### Band gap and density of crystals of four elements

Shown below are 7 crystals of four elements with their band gap and density. All values were calculated with GFN1-xTB using tblite 0.8.0.

| crystal | band gap (eV) | density (g/cm³) |
|---|---|---|
| AlB3As2P2 (Cm) | 0.62 | 3.860 |
| HfSi5Ge2C4 (Pmm2) | 0.18 | 4.697 |
| Si4GeSnN8 (R3m) | 2.85 | 5.195 |
| Cd2CuAg3I8 (C2) | 2.67 | 5.276 |
| TaNbW2S8 (Cmmm) | 0.00 | 6.579 |
| NbW2MoS8 (P3m1) | 0.00 | 6.616 |
| W3MoSe4S4 (P3m1) | 0.97 | 8.405 |

Knowing the band gap of a crystal in this table says little about its density. On average, the density is 7.200 g/cm³ for the 3 crystals that contain sulfur and 4.757 g/cm³ for the rest. The density ranges from 3.860 g/cm³ for AlB3As2P2 to 8.405 g/cm³ for W3MoSe4S4.